## The minimum direct gap and ionisation energy of sheets that contain tin

Calculations with LDA in VASP 6.6.1 give the minimum direct gap and ionisation energy of the 8 sheets that contain tin listed below. The crystal structures had been relaxed with r2SCAN+D3(BJ) before these calculations.

| crystal | form | minimum direct gap (eV) | ionisation energy (eV) |
|---|---|---|---|
| Sn3TeSe8 | single layer | 0.91 | 5.816 |
| SnSeS | 2 layers | 0.94 | 6.291 |
| SnPbI6 | 2 layers | 0.84 | 6.318 |
| Sn2SeS3 | single layer | 0.94 | 6.396 |
| Pt2Sn3S10 | single layer | 1.60 | 6.536 |
| ZrSnS4 | single layer | 0.73 | 6.718 |
| ZrSn2S6 | single layer | 1.24 | 6.787 |
| HfSn3S8 | 3 layers | 0.86 | 6.829 |

Sorting by ionisation energy leaves the minimum direct gap without a recognisable pattern. The largest minimum direct gap belongs to Pt2Sn3S10 (1.60 eV), the smallest minimum direct gap to ZrSnS4 (0.73 eV).